### Change in volume per atom, maximum atomic spin moment and gap between filled and empty levels for point defects in crystals that contain sulfur: calculated values

Below, the change in volume per atom, maximum atomic spin moment and gap between filled and empty levels are listed for 13 point defects in crystals that contain sulfur. These values were obtained from calculations with HSE06 in the unnamed plane-wave code.

```
crystal,crystal structure,defect,change in volume (%),max. spin moment of an atom (μB),gap between filled and empty levels (eV)
MgHgS2,Cm,"Cu-doped, cell of 32 atoms",-1.320,0.55,1.001
Mg2AlAgS4,I-42m,"Cu-doped, cell of 40 atoms",-1.089,0.54,1.135
Cu2ZnSnS4,I-42m,"Nb-doped, cell of 32 atoms",-0.634,0.67,0.834
Sc2S3,Fddd,"Ti-doped, cell of 40 atoms",-0.633,0.83,1.382
SnS,Pnma,"Ni-doped, cell of 32 atoms",-0.105,1.53,1.190
Ga2TeS2,I4_1md,"Bi-doped, cell of 40 atoms",0.135,0.36,1.568
ZnS,zinc blende,6.25% Rh,0.413,1.87,2.144
BeS,zinc blende,"Ge-doped, cell of 54 atoms",0.998,0.48,0.000
Cu2SiS3,Cmc2_1,"Zn-doped, cell of 36 atoms",1.078,0.20,0.888
AgGaS2,I-42d,"Pb-doped, cell of 64 atoms",1.631,0.14,0.576
Ag2SO3,P2_1/c,"Sb-doped, cell of 48 atoms",1.856,0.27,1.109
Ga2S3,P6_1,"Sb-doped, cell of 30 atoms",1.890,0.30,0.504
CuCSN,R3m,6.25% Cd,3.454,0.21,1.156
```

A tendency can be seen for the change in volume per atom to be smaller where the maximum atomic spin moment is larger. An exception is seen with ZnS with 6.25% Rh and Cu-doped Mg2AlAgS4: ZnS with 6.25% Rh has the larger maximum atomic spin moment (1.87 μB against 0.54 μB), yet its change in volume per atom (0.413 %) is larger than that of Cu-doped Mg2AlAgS4 (-1.089 %).